What this table holds is the lattice parameter a and formation energy of 6 crystals of space group Fd-3m. None of it is measured: every value comes from HSE06 calculations run in VASP 6.6.1.

```
crystal   a (Å)  formation energy (eV/atom)
SnS2      10.41                       -0.41
Pb2Bi2O7  10.86                       -0.96
Ge2Bi2O7  10.14                       -1.43
Sn2Bi2O7  10.61                       -1.47
SnO2       8.93                       -1.49
Si2Bi2O7   9.85                       -1.86
```

Of all the crystals here, the lattice parameter a is largest for Pb2Bi2O7 (10.86 Å) and smallest for SnO2 (8.93 Å). Looking across the table, a higher formation energy tends to come with a larger lattice parameter a. Compare SnS2 with Pb2Bi2O7. The formation energy is higher for SnS2 (-0.41 eV/atom against -0.96 eV/atom), but the lattice parameter a of SnS2 is smaller (10.41 Å against 10.86 Å).